Here we collect 7 crystals with the half-Heusler structure. For each one the table gives the isotopically pure lattice thermal conductivity at 300 K, lattice parameter a and minimum optical phonon frequency, calculated with PET-OMat-S using UPET 0.3.1.

| crystal | lattice thermal conductivity at 300 K, single isotopes (W/(m K)) | a (Å) | min. optical phonon at Γ (cm⁻¹) |
|---|---|---|---|
| HfNiSi | 32.5 | 5.77 | 242 |
| LiZnP | 7.7 | 5.75 | 224 |
| TiPdGe | 24.9 | 5.96 | 203 |
| ScNiSb | 12.9 | 6.10 | 196 |
| TiPtGe | 22.2 | 5.99 | 190 |
| ZrCoBi | 16.3 | 6.23 | 170 |
| YNiBi | 6.9 | 6.49 | 143 |

- The lattice parameter a ranges from 5.75 Å for LiZnP up to 6.49 Å for YNiBi.
- On the whole, a higher minimum optical phonon frequency goes with a smaller lattice parameter a in this table. Expect some exceptions.
- Not every pair follows this. For HfNiSi the minimum optical phonon frequency is 242 cm⁻¹ and the lattice parameter a is 5.77 Å. For LiZnP they are 224 cm⁻¹ and 5.75 Å. So the higher minimum optical phonon frequency here comes with the larger lattice parameter a.